**Calculated electron affinity and minimum direct gap of films that contain cadmium**

Here we present electron affinity and minimum direct gap for 7 films that contain cadmium, all calculated with PBEsol+D3 in SIESTA. All structures had been relaxed with PBEsol before these calculations.

```
crystal,crystal structure,film,electron affinity (eV),minimum direct gap (eV)
CaCdF4(100),C2/m,12.5 Å,3.4,4.418
CdSe2O5(001),C2/c,10.4 Å,3.5,3.142
MgZnCd2S4(010),Cm,10.0 Å,3.8,2.379
ZnCd2SeS2(100),I-4m2,4.1 Å,3.5,2.251
Zn2CdSe2S(11-20),P3m1,10.1 Å,3.8,1.942
Cd5Te3Se2(100),I-4m2,9.0 Å,4.0,1.428
MgCd3S4(010),P2_1/m,7.6 Å,4.6,0.557
```

In this set, the minimum direct gap spans 0.557 eV (MgCd3S4(010)) to 4.418 eV (CaCdF4(100)). The minimum direct gap and the electron affinity broadly move in opposite directions: where the minimum direct gap is larger, the electron affinity is mostly smaller. MgZnCd2S4(010) and ZnCd2SeS2(100) go against this trend: MgZnCd2S4(010) has the larger minimum direct gap of the two (2.379 eV against 2.251 eV), yet its electron affinity is larger (3.8 eV against 3.5 eV). The 4 crystals that contain sulfur have a mean minimum direct gap of 1.782 eV, compared with 2.996 eV for the rest.